Using Quantum ESPRESSO, the band gaps of the 8 crystals of four elements collected in this table were computed with PBE. The geometries used here come from an earlier relaxation with LDA. The mean atomic mass is not a calculated result but follows directly from the chemical formula.

```
crystal     structure  mean atomic mass (u)  band gap (eV)
Ba2AgAuSb2      P-6m2                137.17          0.000
CuPdSeO           R3m                 66.23          0.000
TaAlSn2O6      P4/mmm                 54.13          1.123
BaCaTi2O6       I-42m                 36.91          2.145
BaSrZr2O6         R3m                 50.34          3.453
Al2Ni4BiSb         Pm                 77.43          0.000
Sr2LuNbO6        Amm2                 53.91          1.792
La2TiBiO6      P4/mmm                 63.07          0.000
```

- On average, crystals that contain barium (3 of them) show a band gap of 1.866 eV, and the others one of 0.583 eV.
- Moving to entries with a larger band gap, one usually finds that the mean atomic mass is lower.
- Compared with BaCaTi2O6, BaSrZr2O6 has a larger band gap (3.453 eV vs. 2.145 eV) and still a higher mean atomic mass (50.34 u vs. 36.91 u), contrary to the trend.